## Computed band gaps of crystals of space group Pm

Here are 8 crystals of space group Pm with their band gaps, calculated with r2SCAN+D3(BJ) using the unnamed plane-wave code. The crystal structures were relaxed with PBE+D3(BJ) before these calculations. The mean atomic mass in the table is not a calculated result. It follows directly from the formula.

\begin{tabular}{lrr}
\hline
crystal & mean atomic mass (u) & band gap (eV) \\
\hline
ZrHfSn2S8 & 63.6 & 1.138 \\
WMoSe2S2 & 83.6 & 0.833 \\
Hf2Se3S3 & 86.3 & 0.318 \\
BiSb3Te3Se3 & 119.4 & 0.274 \\
NbPtTe2Se2 & 116.9 & 0.000 \\
TiPtTe2Se2 & 109.3 & 0.000 \\
TaPtTe2Se2 & 131.5 & 0.000 \\
VPtTe2Se2 & 109.9 & 0.000 \\
\hline
\end{tabular}

On the whole, the band gap falls as the mean atomic mass rises in this table. BiSb3Te3Se3 doesn't follow this. Its mean atomic mass is higher than that of TiPtTe2Se2 (119.4 u against 109.3 u), yet its band gap, 0.274 eV, is larger than the 0.000 eV of TiPtTe2Se2. On average, the band gap is 0.763 eV for the 3 crystals that contain sulfur and 0.055 eV for the others.